A table of Fermi velocity and density of states near the Fermi level for crystals that contain palladium

Here we look at 9 crystals that contain palladium. Their Fermi velocity and density of states near the Fermi level were calculated with WC, using Quantum ESPRESSO 7.5, and are given in the table. The structures we used were relaxed beforehand with a different method, PBEsol. We did not need any calculation for the mean atomic mass, because it comes straight from the formula.

| crystal | mean atomic mass (u) | mean Fermi velocity (×10⁵ m/s) | DOS within 0.2 eV of the Fermi level (states/eV per atom) |
|---|---|---|---|
| Co2NiPd (P4/mmm) | 70.74 | 2.823 | 1.29 |
| NiAuPdSn (P3m1) | 120.20 | 4.801 | 0.51 |
| MnCoPdPt (P4mm) | 103.84 | 3.203 | 0.85 |
| Ni2PdPt (C2/m) | 104.72 | 2.619 | 1.47 |
| Pd3Pt (R-3m) | 128.59 | 3.050 | 1.96 |
| Co2PdPt (C2/m) | 104.84 | 3.249 | 1.05 |
| PdPtSi (I-4m2) | 109.86 | 6.846 | 0.42 |
| MnFeCoPd (P4mm) | 69.03 | 1.972 | 1.25 |
| FeNiPd2 (P2/m) | 81.84 | 3.038 | 0.97 |

Looking at the density of states near the Fermi level, the two ends are Pd3Pt (1.96 states/eV per atom) and PdPtSi (0.42 states/eV per atom). When we compare the density of states near the Fermi level with the Fermi velocity, we see that a higher density of states near the Fermi level usually comes with a lower Fermi velocity. This does not hold for Pd3Pt and MnFeCoPd, though: the density of states near the Fermi level of Pd3Pt is higher (1.96 states/eV per atom compared with 1.25 states/eV per atom), yet its Fermi velocity is higher than that of MnFeCoPd (3.050 ×10⁵ m/s compared with 1.972 ×10⁵ m/s).